Calculated values of substitution energy and change in volume per atom for 6 point defects in crystals that contain tantalum are given below. All runs used LDA in GPAW 26.7.0.

| crystal | crystal structure | defect | substitution energy (eV) | change in volume (%) |
|---|---|---|---|---|
| TaVC2 | R-3m | Ti-doped, cell of 28 atoms | -0.82 | -0.82 |
| TiTaAl6 | Cmmm | Sn-doped, +1.5% biaxial strain in the (001) plane, cell of 32 atoms | 0.71 | 0.62 |
| HfTaC2 | R-3m | Ti-doped, cell of 28 atoms | 0.34 | -1.21 |
| TaNbN2 | Pmm2 | P-doped, cell of 32 atoms | 3.49 | 3.08 |
| Ta2Nb2AsP3 | C2 | W-doped, cell of 32 atoms | 1.06 | -0.57 |
| Ta2Si | I4/mcm | As-doped, cell of 24 atoms | 0.81 | 0.46 |

- Crystals with a higher substitution energy mostly had a larger change in volume per atom as well.
- W-doped Ta2Nb2AsP3 and Sn-doped TiTaAl6 were one exception. Although W-doped Ta2Nb2AsP3 had the higher substitution energy (1.06 eV, against 0.71 eV for Sn-doped TiTaAl6), its change in volume per atom of -0.57 % was smaller than the 0.62 % of Sn-doped TiTaAl6.
- The substitution energy ranged from -0.82 eV for Ti-doped TaVC2 up to 3.49 eV for P-doped TaNbN2.

Neutral defects only. Energies are for atoms exchanged with the pure elements.